Volume per atom, density and shear modulus, computed for crystals of space group Pnma

MACE calculations with MACE-MPA-0 supplied the volume per atom, density and shear modulus of the 7 crystals of space group Pnma tabulated below.

| crystal | volume per atom (Å³) | density (g/cm³) | shear modulus (GPa) |
|---|---|---|---|
| HfVC | 13.77 | 9.7 | 46.94 |
| CuBiO2 | 15.03 | 8.4 | 17.81 |
| NbGe2 | 17.21 | 7.7 | 96.47 |
| SrZrO3 | 14.36 | 5.2 | 81.55 |
| SrGaBO4 | 12.05 | 4.6 | 51.63 |
| BaH2 | 18.34 | 4.2 | 16.86 |
| SrMgO2 | 14.29 | 4.2 | 48.52 |

- The volume per atom gives little guide to the shear modulus here.
- The shear modulus ranges from 16.86 GPa for BaH2 to 96.47 GPa for NbGe2.
- Close in volume per atom at 14.36 Å³ and 14.29 Å³, SrZrO3 and SrMgO2 stand well apart in shear modulus, at 81.55 GPa and 48.52 GPa.